I ran Stillinger-Weber calculations in LAMMPS for 13 crystals of space group P-4m2. The table gives their lattice parameter a and density. The mean atomic mass is not a result of the calculations. It follows from the formula.

```
crystal,mean atomic mass (u),a (Å),density (g/cm³)
CdHgS2,94,4.133,6.27
ZnCd3Te4,114,4.512,5.84
ZnCdTeSe,96,4.279,5.70
Cd4TeSeS2,90,4.250,5.41
ZnCdSeS,72,4.071,5.05
Hg2SeS,128,4.217,8.00
Zn3CdTe2S2,78,4.120,5.20
ZnCd2HgTe4,125,4.505,6.41
Zn6Te5Se,92,4.252,5.60
Zn2TeSe,84,4.153,5.46
Zn4Se3S,66,3.962,4.98
Cd6SeS5,76,4.149,5.00
Zn3CdTe2Se2,90,4.202,5.61
```

Crystals with a higher mean atomic mass mostly have a higher density as well. It is a tendency, not a strict rule. ZnCd3Te4 and CdHgS2 go against this. ZnCd3Te4 has the higher mean atomic mass, 114 u against 94 u. Yet its density is lower, 5.84 g/cm³ against 6.27 g/cm³. The lower density of ZnCd3Te4 comes from how much room its atoms take. Its volume per atom is 32.5 Å³, compared with 25.0 Å³ for CdHgS2. This holds even though its atoms are heavier. Density is mean atomic mass divided by volume per atom, and here the volume ratio is larger than the mass ratio. The 3 crystals that contain mercury have a mean density of 6.89 g/cm³. The others average 5.38 g/cm³. For density, Hg2SeS is at the top with 8.00 g/cm³. Zn4Se3S is at the bottom with 4.98 g/cm³.